# Crystals that contain zirconium and their mean nearest-neighbour distance and maximum atomic spin moment

Listed here are 6 crystals that contain zirconium together with their mean nearest-neighbour distance and maximum atomic spin moment, each value having been calculated at the PBE level in GPAW 26.7.0.

| crystal | mean nearest-neighbour distance (Å) | max. spin moment of an atom (μB) |
|---|---|---|
| Cs2ZrCu3F12 (R-3m) | 2.108 | 0.73 |
| ZrCo (CsCl type) | 2.767 | 1.06 |
| ZrHf2MoO8 (Pmm2) | 2.099 | 1.68 |
| ZrCu (CsCl type) | 2.832 | 0.18 |
| ZrTiMn2O6 (R3) | 2.000 | 4.32 |
| Zr2HfVS8 (P-4m2) | 2.524 | 1.37 |

As a rule, those crystals whose maximum atomic spin moment is larger have a mean nearest-neighbour distance that is smaller. Not every pair follows the trend. ZrCo, whose maximum atomic spin moment is larger than that of Cs2ZrCu3F12 (1.06 μB versus 0.73 μB), has a mean nearest-neighbour distance of 2.767 Å, which is larger than the 2.108 Å found for Cs2ZrCu3F12. Of all the entries, ZrCu shows the largest mean nearest-neighbour distance (2.832 Å) and ZrTiMn2O6 the smallest (2.000 Å).